Crystals that contain arsenic: calculated volumes per atom

For 17 crystals that contain arsenic, the table reports volumes per atom as obtained from calculations with LDA. These calculations were carried out in CP2K 2026.2. The column of mean atomic masses is derived from the formulas, not from the calculations.

```
crystal	mean atomic mass (u)	volume per atom (Å³)
Al2In2Sb3As (Amm2)	90	29.347
BiAs3Te5Se (Cm)	115	27.973
SbAsTe2Se (C2/m)	106	27.660
AlGa2InSb2As2 (Pm)	84	26.338
AsPTe3 (C2/m)	98	26.146
Ga5BSb5As (Pmm2)	87	25.010
In4As3N (Pmm2)	87	23.913
Al4SbAs3 (P3m1)	57	23.765
AlGaIn2As2P2 (Pm)	67	23.413
GaAl3As4 (P-43m)	56	22.296
InBAsP (Pm)	58	18.386
InBAsP (Pmm2)	58	18.349
Al3As2N (P3m1)	41	17.870
TiAs (rock salt)	61	16.378
ScGa2B3As6 (P3m1)	56	16.177
Mo2AsP (Pmc2_1)	74	14.821
InB3As2N2 (P3m1)	41	11.970
```

Al2In2Sb3As shows the largest volume per atom in the table, with 29.347 Å³. InB3As2N2 lies at the other end, with 11.970 Å³. Crystals with a higher mean atomic mass tend to have a larger volume per atom. One exception concerns Mo2AsP and GaAl3As4. Of the two, Mo2AsP has the higher mean atomic mass, at 74 u compared with 56 u. Its volume per atom of 14.821 Å³ is nevertheless smaller than the 22.296 Å³ found for GaAl3As4. Al4SbAs3 and ScGa2B3As6 have nearly the same mean atomic mass, 57 u and 56 u. Their volumes per atom differ clearly, at 23.765 Å³ and 16.177 Å³. The 3 crystals that contain tellurium have a mean volume per atom of 27.260 Å³. The remaining crystals average 20.574 Å³. Compared with measurement, LDA usually yields slightly smaller volumes. This makes the densities slightly too high.